Using VASP 6.6.1 at the optPBE-vdW level, we have calculated the band gap, density and lattice parameter a of 6 crystals of space group I-42d. The results are collected in the table below. Values of the mean atomic mass are derived from the formula rather than from the calculations.

```
crystal  band gap (eV)  density (g/cm³)   a (Å)  mean atomic mass (u)
LiAlS2            3.70              2.0  5.5831                 24.51
CuInS2            0.00              4.5  5.6069                 60.62
ZnSnAs2           0.00              5.2  5.9715                 83.48
InCuTe2           0.00              5.7  6.3269                108.39
AlAgTe2           1.02              5.1  6.4505                 97.51
NaAlTe2           2.14              3.7  7.1733                 76.29
```

On the whole, the data show an inverse tendency, with a lower density mostly found alongside a larger band gap. AlAgTe2 and CuInS2 run counter to this tendency. The band gap of AlAgTe2 (1.02 eV) exceeds that of CuInS2 (0.00 eV), whereas the density of AlAgTe2 (5.1 g/cm³) is higher than that of CuInS2 (4.5 g/cm³). The 3 crystals that contain aluminium have a mean band gap of 2.29 eV, compared with 0.00 eV for the remainder.